Computed maximum atomic spin moments for crystals that contain oxygen

The table collects the calculated maximum atomic spin moments of 8 crystals that contain oxygen, obtained with PBE as implemented in SIESTA. The geometries used here had been obtained beforehand by relaxation with PBEsol. It should be kept in mind that the mean atomic mass follows from the formula and is not a calculated result.

```
crystal,max. spin moment of an atom (μB),mean atomic mass (u)
TaRuO4 (P2_1/c),0.45,57.7
Ti3O5 (Cmcm),0.60,27.9
HfTi2VO8 (Cmmm),0.87,37.8
Hf2TiVO8 (C2/m),0.96,48.6
Sr3NiIrO6 (R-3c),1.32,55.4
CoRuBi2O6 (P4/mmm),2.02,67.4
Sr4Fe3WO12 (P4/mmm),3.44,44.7
GeFe2O4 (spinel),3.57,35.5
```

The largest maximum atomic spin moment in the table is found for GeFe2O4 (3.57 μB), and the smallest maximum atomic spin moment for TaRuO4 (0.45 μB). When the crystals are compared by mean atomic mass, no consistent pattern in the maximum atomic spin moment emerges. When the table is divided into the 3 crystals that contain titanium and the others, mean maximum atomic spin moments of 0.81 μB and 2.16 μB are found, respectively.